Computed band gap and ionisation energy for films that contain fluorine

For 10 films that contain fluorine, we calculated the band gap and ionisation energy. The calculations used PBE and were carried out in Quantum ESPRESSO.

| crystal | crystal structure | film | band gap (eV) | ionisation energy (eV) |
|---|---|---|---|---|
| MgZnF4(100) | P-42_1m | 7.1 Å | 4.61 | 8.89 |
| KNaGeF6(110) | F-43m | 8.8 Å | 5.31 | 8.38 |
| CdF2(111) | fluorite | 9.5 Å | 3.06 | 8.30 |
| Cd3Cl2F4(111) | – | 10 Å, Cl at the surface | 2.83 | 8.16 |
| CaF2(111) | fluorite | 6.4 Å | 6.51 | 8.02 |
| La2Cl3F3(0001) | – | 9 Å, F at the surface | 4.36 | 6.86 |
| LiAgF2(110) | I-42d | 9.2 Å | 1.88 | 6.24 |
| BaClF(100) | P4/nmm | 6.6 Å | 4.70 | 5.99 |
| CsKF2(110) | P4/mmm | 11.7 Å | 4.48 | 5.27 |
| CaHF(110) | half-Heusler | 11.6 Å | 3.89 | 4.89 |

Knowing the band gap of a crystal here says little about its ionisation energy.